### Table of density and mean nearest-neighbour distance for crystals that contain titanium

For 7 crystals that contain titanium I ran r2SCAN calculations in VASP to get the density and mean nearest-neighbour distance. The values are in the table. Unlike the other columns, the mean atomic mass is not computed but read off the formula.

| crystal | mean atomic mass (u) | density (g/cm³) | mean nearest-neighbour distance (Å) |
|---|---|---|---|
| Ba4TiRuO8 (Cmmm) | 59.02 | 6.356 | 2.20 |
| ZrTi (P4/mmm) | 69.55 | 5.688 | 3.05 |
| TiRuO3 (Cc) | 39.39 | 6.358 | 1.96 |
| Ti2WSi3Ge3 (C2) | 64.64 | 7.364 | 2.58 |
| Ti2Al3PtRu4 (R3m) | 77.60 | 9.288 | 2.58 |
| Ti2N (I4_1/amd) | 36.58 | 4.810 | 2.05 |
| MgTi4O8 (R-3m) | 26.44 | 3.903 | 2.00 |

On the whole the mean atomic mass goes up with the density, with some exceptions. I note TiRuO3 as an exception. Against ZrTi, it has the higher density (6.358 g/cm³ against 5.688 g/cm³), while its mean atomic mass is lower (39.39 u against 69.55 u). Although the atoms of ZrTi are heavier than those of TiRuO3, it comes out less dense, because each atom occupies 20.301 Å³ while in TiRuO3 it is 10.287 Å³. Taking only the 3 crystals that contain ruthenium, I get a mean density of 7.334 g/cm³. The others give 5.441 g/cm³. Of all rows, Ti2Al3PtRu4 shows the highest density, at 9.288 g/cm³. The lowest density belongs to MgTi4O8, at 3.903 g/cm³. These calculations don't tell me whether all of these crystals can actually be made. Some exist only on paper.